Calculated distance to the site's neighbours and change in volume per atom for point defects in crystals that contain molybdenum

With PET-MAD-S 1.6 in UPET, we calculate the distance to the site's neighbours and change in volume per atom of 14 point defects in crystals that contain molybdenum and list them below.

| crystal | crystal structure | defect | mean distance to neighbours (Å) | change in volume (%) |
|---|---|---|---|---|
| Mo3Sb7 | Im-3m | 3.57% Cd | 2.9963 | -0.07 |
| W2MoN3 | Pmn2_1 | 8.33% O | 2.3214 | 1.64 |
| Ga2Mo2C | P6_3/mmc | 6.25% V | 2.0260 | -0.59 |
| HfMoN2 | P-6m2 | B-doped, cell of 36 atoms | 2.2687 | 1.06 |
| NbMo2 | CdI2 type | Hf-doped, cell of 27 atoms | 2.9684 | 0.68 |
| Mo2C | Pbcn | Si-doped, cell of 24 atoms | 2.3363 | 4.33 |
| TiMoSi | Ima2 | 12.5% Ta | 2.9436 | 0.70 |
| NbAlMo2 | Ama2 | 25% Ti | 2.9118 | -0.82 |
| MoH | P4_2/mmc | 25% F | 2.1099 | 11.15 |
| GaMoAs | Fmm2 | 20% Sb, +0.8% biaxial strain in the (110) plane | 2.9452 | 1.46 |
| NbMoCN | R3m | 14.3% O | 2.3831 | 0.24 |
| WMo | Cmmm | 25% Nb | 2.7535 | 1.32 |
| WMoN2 | P3m1 | 6.25% O | 2.2748 | 0.52 |
| BaMoO3 | cubic perovskite | 25% K | 2.8516 | -1.83 |

Here the change in volume per atom gives no clear guide to the distance to the site's neighbours.